Each of the 9 crystals that contain cadmium in this table has its Debye temperature, elastic constant C12 and elastic constant C44 given, calculated with PBEsol in VASP.

| crystal | structure | elastic Debye temperature (K) | C12 (GPa) | C44 (GPa) |
|---|---|---|---|---|
| Cd4Te2SeS | R3m | 173.12 | 36.9 | 13 |
| Cd2HgSeS2 | P3m1 | 184.04 | 46.6 | 14 |
| CaCd2 | P6_3/mmc | 253.50 | 29.0 | 27 |
| CdSn3S4 | Pm-3m | 267.47 | 24.6 | 16 |
| ZnCdO2 | R3m | 274.79 | 89.9 | 18 |
| K3CdH5 | I4/mcm | 282.66 | 8.2 | 15 |
| CdSnO2 | P4/mmm | 303.32 | 111.9 | 33 |
| CdFeO2 | P4/mmm | 360.78 | 152.3 | 40 |
| Sc4ZnCdO8 | F-43m | 535.45 | 125.4 | 79 |

- Crystals with a higher elastic constant C44 mostly have a higher Debye temperature too.
- K3CdH5 and CaCd2 are one counterexample. The elastic constant C44 of CaCd2 (27 GPa) is higher than that of K3CdH5 (15 GPa), but the Debye temperature of CaCd2 (253.50 K) is lower than that of K3CdH5 (282.66 K).
- The elastic constant C44 ranges from 13 GPa for Cd4Te2SeS up to 79 GPa for Sc4ZnCdO8.
- Split the table: 4 crystals contain oxygen. Their mean elastic constant C44 is 42 GPa, against 17 GPa for the rest.